This table lists the mean nearest-neighbour distance and surface energy of 8 films that contain phosphorus, calculated with MACE-MPA-0 in MACE.

```
crystal          crystal structure    film  mean nearest-neighbour distance (Å)  surface energy (J/m²)
B3P2N(100)                    Imm2   4.5 Å                               1.6601                   1.15
NiMoP2(11-20)             P6_3/mmc   6.6 Å                               2.2699                   1.67
GaP(110)               zinc blende   3.9 Å                               2.3112                   0.67
AlGa2P3(100)                 I-4m2   5.8 Å                               2.3365                   0.77
AlGa3As2P2(010)                 Cm   4.0 Å                               2.3574                   0.61
Al5As4P(11-20)                 R3m   4.0 Å                               2.3952                   0.63
MoP2(100)                     C2/m  14.7 Å                               2.4205                   1.50
WP(11-20)                  WC type   8.0 Å                               2.4250                   2.19
```

Within the table, the mean nearest-neighbour distance is largest for WP(11-20), at 2.4250 Å, and smallest for B3P2N(100), at 1.6601 Å. No systematic connection between the surface energy and the mean nearest-neighbour distance is apparent in these data.